Band gap and effective electron mass of selected crystals of space group Cm that contain nitrogen

Using vdW-DF-cx within SIESTA 5.4.2, we calculated the band gap and effective electron mass of 7 crystals of space group Cm that contain nitrogen. The results are collected in the table. The crystal structures entering these calculations had been optimized with r2SCAN.

| crystal | band gap (eV) | electron mass (mₑ) |
|---|---|---|
| Al5InN6 | 2.81 | 0.32 |
| ScAlN2 | 0.73 | 0.35 |
| ScInN2 | 1.42 | 0.47 |
| Sc3AlIn2N6 | 1.39 | 0.49 |
| Sc3Al2InN6 | 1.23 | 0.52 |
| LuScC3N6 | 1.94 | 0.88 |
| ScInC3N6 | 1.38 | 1.24 |

The effective electron mass ranges from 0.32 mₑ for Al5InN6 to 1.24 mₑ for ScInC3N6. Within this table, no clear relation between the effective electron mass and the band gap is apparent. For the 4 entries that contain aluminium, the mean effective electron mass amounts to 0.42 mₑ, as against 0.86 mₑ for the rest.